Calculated longitudinal speed of sound, mean nearest-neighbour distance and Young's modulus for a set of crystals that contain phosphorus

The table below lists the longitudinal speed of sound, mean nearest-neighbour distance and Young's modulus of 7 crystals that contain phosphorus, calculated with SevenNet-l3i5 in SevenNet 0.13.0.

```
crystal      structure  longitudinal speed of sound (km/s)  mean nearest-neighbour distance (Å)  Young's modulus (GPa)
ZnP4            P2_1/c                               5.221                                2.263                     58
W6P5N            P-62m                               5.298                                2.345                    255
Al3Ga2In2P7      I-4m2                               5.845                                2.417                     97
Al2Ga2As3P        Fmm2                               5.213                                2.421                     83
NbP             I4_1md                               7.162                                2.545                    257
AlP            WC type                               7.464                                2.560                     93
In4Sb3P          P-4m2                               3.454                                2.780                     42
```

In4Sb3P and NbP mark the lower and upper limits of the Young's modulus, with 42 GPa and 257 GPa respectively. Where the longitudinal speed of sound is higher, the Young's modulus is usually higher too.

The trend has exceptions. AlP has a higher longitudinal speed of sound than W6P5N (7.464 km/s against 5.298 km/s), yet its Young's modulus, 93 GPa, is lower than that of W6P5N, 255 GPa. W6P5N and Al2Ga2As3P have nearly the same longitudinal speed of sound (5.298 km/s and 5.213 km/s), but their Young's modulus differs clearly: 255 GPa against 83 GPa.